## The effective hole mass and band gap of selected crystals that contain germanium, as calculated

For 6 crystals that contain germanium, we report the effective hole mass and band gap as obtained from calculations with PBE, run in VASP. No calculation is needed for the mean atomic mass, which is obtained from the composition given by the formula.

\begin{tabular}{lrrrr}
\hline
crystal & structure & hole mass (mₑ) & mean atomic mass (u) & band gap (eV) \\
\hline
Si11Ge & P-4m2 & 0.21 & 32 & 0.55 \\
SiGe & C2/m & 0.12 & 50 & 0.54 \\
Cs2GeSnI6 & P4/m & 0.08 & 122 & 0.50 \\
Si11Ge & Cm & 0.21 & 32 & 0.58 \\
GePbI4 & C2/m & 0.71 & 131 & 1.10 \\
Ge2SiN4 & R3m & 0.69 & 33 & 1.91 \\
\hline
\end{tabular}

The band gap ranges from 0.50 eV for Cs2GeSnI6 up to 1.91 eV for Ge2SiN4. A larger effective hole mass mostly goes together with a larger band gap in this set, with some exceptions. One departure from this trend is GePbI4: its effective hole mass of 0.71 mₑ is larger than that of Ge2SiN4 (0.69 mₑ), yet its band gap, 1.10 eV, is smaller than the 1.91 eV of Ge2SiN4.